Properties of point defects in crystals that contain bromine: gap between filled and empty levels and maximum atomic spin moment

In the following table, 8 point defects in crystals that contain bromine are compared by their gap between filled and empty levels and maximum atomic spin moment, as calculated with PBE in VASP.

| crystal | crystal structure | defect | gap between filled and empty levels (eV) | max. spin moment of an atom (μB) |
|---|---|---|---|---|
| Li2BrCl | P4/mmm | Mg-doped, cell of 32 atoms | 0.016 | 0.2 |
| Li4H3BrO3 | P2_1/m | 12.5% Co | 0.407 | 1.8 |
| Na2BrF | P4/mmm | S-doped, cell of 32 atoms | 0.000 | 0.5 |
| Na3BrO | Pm-3m | 14.3% S | 0.000 | 0.1 |
| NaBr | rock salt | Te-doped, cell of 32 atoms | 0.000 | 0.4 |
| Cs2Na2PBr | P4mm | 25% Pb | 0.253 | 0.1 |
| Mg2PBr | R3m | Si-doped, cell of 28 atoms | 0.000 | 0.2 |
| BeBr2 | P3_121 | Al-doped, cell of 27 atoms | 0.467 | 0.2 |

For the crystals listed, the maximum atomic spin moment varies without any clear dependence on the gap between filled and empty levels.